### Calculated minimum direct gaps of crystals that contain gallium

For 11 crystals that contain gallium we collect here the minimum direct gaps, obtained from calculations with HSE03 in the unnamed code. The geometries used here come from an earlier relaxation with LDA. The mean atomic mass is included for reference. It comes from the formula, not from the calculations.

| crystal | minimum direct gap (eV) | mean atomic mass (u) |
|---|---|---|
| AlGa2N3 (P6_3mc) | 3.806 | 35 |
| ScGa2N3 (P3m1) | 3.366 | 38 |
| Ga2InN3 (P3m1) | 1.292 | 49 |
| Y3GaInN5 (R3m) | 2.384 | 52 |
| GaAlSb2 (P-4m2) | 1.182 | 85 |
| Sc3GaInN5 (R3m) | 2.742 | 39 |
| Ga2O3 (R-3c) | 4.921 | 37 |
| Ga2BiN3 (P3m1) | 0.316 | 65 |
| Al3GaInN5 (R3m) | 4.309 | 34 |
| Lu3GaInN5 (R3m) | 2.521 | 78 |
| GaAlN2 (P-4m2) | 4.109 | 31 |

In this set, no crystal exceeds Ga2O3 in minimum direct gap (4.921 eV), and none falls below Ga2BiN3 (0.316 eV). Crystals with a larger minimum direct gap mostly show a lower mean atomic mass, even if a few do not follow this pattern. A counterexample is provided by Ga2O3 and GaAlN2. With a minimum direct gap of 4.921 eV, Ga2O3 lies above GaAlN2 at 4.109 eV, but its mean atomic mass, at 37 u, is higher than the 31 u found for GaAlN2. Another case is Lu3GaInN5 compared with Ga2InN3. Although Lu3GaInN5 has a larger minimum direct gap (2.521 eV versus 1.292 eV), its mean atomic mass (78 u) is higher than that of Ga2InN3 (49 u).